Calculated defect formation energy and density of states near the Fermi level of point defects in crystals that contain oxygen

This memo reports the defect formation energy and density of states near the Fermi level of 13 point defects in crystals that contain oxygen. All values were calculated with r2SCAN using VASP 6.6.1.

| crystal | crystal structure | defect | defect formation energy (eV) | DOS within 0.4 eV of the Fermi level (states/eV per atom) |
|---|---|---|---|---|
| CaRuPb2O6 | R-3 | Ca-on-Pb antisite, cell of 30 atoms | −4.013 | 0.20 |
| Sr3NbAl2O9 | P-3m1 | Nb-on-Al antisite, cell of 45 atoms | −3.692 | 0.24 |
| Ba2CuHgO4 | P4/mmm | Li interstitial, cell of 33 atoms | −0.418 | 0.19 |
| CsO2 | I4/mmm | O vacancy, cell of 23 atoms | 0.505 | 1.76 |
| Hf6O | P-31c | O interstitial, cell of 43 atoms | 0.614 | 0.50 |
| HfTiW2O8 | Cmm2 | H interstitial, cell of 25 atoms | 1.077 | 0.32 |
| Ba3FeBi2O9 | P-3m1 | O interstitial, cell of 31 atoms | 1.225 | 0.08 |
| Ba2IrO4 | I4/mmm | O interstitial, cell of 36 atoms | 1.338 | 0.57 |
| RuO2 | rutile | O vacancy, cell of 23 atoms | 2.192 | 0.61 |
| LaCu7O12 | Im-3 | O interstitial, cell of 41 atoms | 2.644 | 0.38 |
| Ag5Pb2O6 | P-31m | Ag-on-Pb antisite, cell of 26 atoms | 2.954 | 0.15 |
| Y2BiO2 | I4/mmm | O vacancy, cell of 24 atoms | 6.637 | 0.23 |
| TaNb2VO8 | Cmm2 | O vacancy (site 2 of 4), cell of 23 atoms | 6.761 | 0.40 |

Comparing density of states near the Fermi level with defect formation energy across the table does not reveal a consistent trend.